I ran PBE calculations in SIESTA on 15 point defects in crystals that contain oxygen, and the table below collects their maximum atomic spin moment and maximum gap near the Fermi level. Before these calculations, all structures were relaxed with LDA.

| crystal | crystal structure | defect | max. spin moment of an atom (μB) | max. gap near the Fermi level (eV) |
|---|---|---|---|---|
| Ca2Pt3O8 | R-3m | Ca vacancy, cell of 25 atoms | 0.000 | 0.919 |
| Mg3Zn5O8 | Amm2 | Zn vacancy (site 1 of 3), cell of 31 atoms | 0.361 | 1.773 |
| ScZnInO4 | R3m | Sc vacancy, cell of 27 atoms | 0.461 | 1.886 |
| MgZnSn2O6 | R3 | Zn-on-Sn antisite (site 2 of 2), cell of 40 atoms | 0.218 | 2.032 |
| ScIn3O6 | R3 | Cd-doped, cell of 40 atoms | 0.125 | 2.172 |
| ZrHfTi2O8 | Cmm2 | Cl-doped, cell of 24 atoms | 0.298 | 2.485 |
| ScZnGaO4 | R3m | Ga vacancy, cell of 27 atoms | 0.330 | 2.921 |
| LaYTa2O8 | P2 | W-doped, cell of 24 atoms | 0.631 | 2.970 |
| CaMg3O8 | R-3 | Mg vacancy, cell of 23 atoms | 0.363 | 3.284 |
| ZrO2 | P4_2/nmc | Nb-doped, cell of 24 atoms | 0.737 | 3.427 |
| CaZrO3 | P3m1 | Sc-doped, +2% biaxial strain in the (0001) plane, cell of 30 atoms | 0.102 | 3.497 |
| Al2O3 | R-3 | Sn-doped, cell of 40 atoms | 0.310 | 4.003 |
| Si2N2O | Cmc2_1 | F-doped, cell of 30 atoms | 0.221 | 4.013 |
| LaYO3 | P3m1 | La vacancy, cell of 29 atoms | 0.277 | 4.143 |
| La2Si3O9 | P6_3/m | La vacancy, cell of 27 atoms | 0.438 | 4.367 |

The largest maximum atomic spin moment in the table belongs to Nb-doped ZrO2, at 0.737 μB, and the smallest to the Ca vacancy in Ca2Pt3O8, at 0.000 μB. In this table, the maximum gap near the Fermi level and the maximum atomic spin moment show no clear relation. The Ga vacancy in ScZnGaO4 and W-doped LaYTa2O8 have nearly the same maximum gap near the Fermi level (2.921 eV and 2.970 eV), but clearly different maximum atomic spin moments: 0.330 μB and 0.631 μB. Mean maximum atomic spin moment: 0.155 μB for the 3 crystals that contain calcium, 0.367 μB for all others.